# Point defects in crystals that contain niobium: density of states near the Fermi level, change in volume per atom and distance to the site's neighbours

We calculated the density of states near the Fermi level, change in volume per atom and distance to the site's neighbours of 9 point defects in crystals that contain niobium. The method was PBEsol, and the program was the unnamed code.

| crystal | crystal structure | defect | DOS within 0.4 eV of the Fermi level (states/eV per atom) | change in volume (%) | mean distance to neighbours (Å) |
|---|---|---|---|---|---|
| TaNbC2 | Cm | Ti-doped, cell of 24 atoms | 0.3 | −0.76 | 2.200 |
| Nb2CN | Pm | 25% B | 0.4 | 1.14 | 2.255 |
| Nb | bcc | 6.25% Ba | 1.3 | 3.55 | 2.942 |
| Ta3Nb5N8 | Pm | 10% Pb | 0.2 | 2.88 | 2.418 |
| NbAlCo2 | Heusler | Ga-doped, cell of 32 atoms | 0.5 | −0.06 | 2.567 |
| Nb2W2CN3 | Pm | Mo-doped, cell of 24 atoms | 0.2 | −0.08 | 2.203 |
| TiNb2MoSi8 | C222 | 12.5% Bi | 0.4 | 8.55 | 2.978 |
| BaNb4O6 | P4/mmm | Ta-doped, cell of 33 atoms | 0.3 | −0.05 | 2.062 |
| TaNbN2 | P-6 | 5.56% C | 0.1 | 0.26 | 2.135 |

- The density of states near the Fermi level of Nb with 6.25% Ba is the highest in this set, at 1.3 states/eV per atom. At the other end, TaNbN2 with 5.56% C has a density of states near the Fermi level of 0.1 states/eV per atom.
- Crystals with a larger distance to the site's neighbours tend to have a higher density of states near the Fermi level. The trend is not strict.
- Ta3Nb5N8 with 10% Pb and Ti-doped TaNbC2 run against this trend. Ta3Nb5N8 with 10% Pb has the larger distance to the site's neighbours (2.418 Å against 2.200 Å). Yet its density of states near the Fermi level is lower, at 0.2 states/eV per atom against 0.3 states/eV per atom.
- The tendency also fails for Mo-doped Nb2W2CN3 compared with Ta-doped BaNb4O6. The distance to the site's neighbours is 2.203 Å for Mo-doped Nb2W2CN3 and 2.062 Å for Ta-doped BaNb4O6, so Mo-doped Nb2W2CN3 has the larger distance to the site's neighbours. The density of states near the Fermi level is 0.2 states/eV per atom for Mo-doped Nb2W2CN3 and 0.3 states/eV per atom for Ta-doped BaNb4O6, so that of Mo-doped Nb2W2CN3 is lower.
- Nb with 6.25% Ba and TiNb2MoSi8 with 12.5% Bi have nearly the same distance to the site's neighbours, at 2.942 Å and 2.978 Å. Their densities of states near the Fermi level differ clearly, at 1.3 states/eV per atom and 0.4 states/eV per atom.
- Averaged over the 4 crystals that contain nitrogen, the density of states near the Fermi level is 0.2 states/eV per atom. Averaged over the rest, it is 0.6 states/eV per atom.